## Calculated values of elastic constant C44 and Debye temperature, crystals of space group Pm-3n

This table collects calculated elastic constant C44 and Debye temperature for 11 crystals of space group Pm-3n. The calculations used SevenNet-0 and were carried out in SevenNet 0.13.0.

| crystal | C44 (GPa) | elastic Debye temperature (K) |
|---|---|---|
| Zr3Tl | 5.6 | 152.0 |
| MgZr3 | 9.7 | 202.0 |
| Nb3Bi | 18.2 | 209.3 |
| Ta3Au | 30.4 | 199.0 |
| Nb3Ni | 32.5 | 290.6 |
| Nb3Hg | 34.2 | 255.8 |
| Nb3Co | 41.6 | 318.4 |
| V3Ni | 43.3 | 355.4 |
| ReMo3 | 58.5 | 334.1 |
| Nb3Sb | 63.1 | 355.8 |
| Ta3Sb | 76.8 | 290.5 |

There is a positive tendency: where the elastic constant C44 is higher, the Debye temperature is usually higher. Ta3Sb is an exception to this: its elastic constant C44 is higher than that of V3Ni (76.8 GPa against 43.3 GPa), yet its Debye temperature is lower (290.5 K against 355.4 K). Across the table, Nb3Sb is at the top end of the Debye temperature range with 355.8 K, and Zr3Tl is at the bottom end with 152.0 K.